Comparing surface energy and density of states near the Fermi level across films that contain copper

The table lists 11 films that contain copper together with their surface energy and density of states near the Fermi level. All values were calculated with PBE in SIESTA 5.4.2.

| crystal | crystal structure | film | surface energy (J/m²) | DOS within 0.2 eV of the Fermi level (states/eV per atom) |
|---|---|---|---|---|
| ZnCuS2(11-20) | P3m1 | 3.8 Å | 0.435 | 0.4 |
| CdCu2Sn(11-20) | P-6m2 | 4.2 Å | 0.899 | 0.7 |
| MnAlInCu(110) | P4mm | 8.4 Å | 1.037 | 0.5 |
| Cu6Pt(100) | C2/m | 4.3 Å | 1.788 | 0.4 |
| Zr2CuOs(110) | P4/mmm | 6.9 Å | 1.822 | 0.8 |
| MnAlCoCu(110) | P4mm | 6.3 Å | 1.834 | 0.6 |
| NiCu4(001) | C2/m | 10.9 Å | 1.903 | 0.5 |
| NiCu2Pt(010) | C2/m | 4.0 Å | 2.292 | 1.4 |
| NiCu(11-20) | R-3m | 6.3 Å | 2.315 | 1.2 |
| Co2Cu(110) | I4/mmm | 9.0 Å | 2.391 | 1.0 |
| CoNiCu(11-20) | P3m1 | 6.3 Å | 2.492 | 1.1 |

Of the crystals in the table, 4 contain nickel. These have a mean density of states near the Fermi level of 1.1 states/eV per atom. The other crystals have a mean of 0.6 states/eV per atom. For most crystals here, the density of states near the Fermi level and the surface energy change in the same direction. A higher density of states near the Fermi level usually comes with a higher surface energy.

CdCu2Sn(11-20) and NiCu4(001) go against this tendency. CdCu2Sn(11-20) has the higher density of states near the Fermi level of the two (0.7 states/eV per atom and 0.5 states/eV per atom), but its surface energy of 0.899 J/m² is lower than that of NiCu4(001), which is 1.903 J/m². A further exception comes from NiCu2Pt(010) and Co2Cu(110). Here NiCu2Pt(010) has a higher density of states near the Fermi level of 1.4 states/eV per atom, while Co2Cu(110) has 1.0 states/eV per atom. Even so, the surface energy of NiCu2Pt(010) is lower: 2.292 J/m² against 2.391 J/m².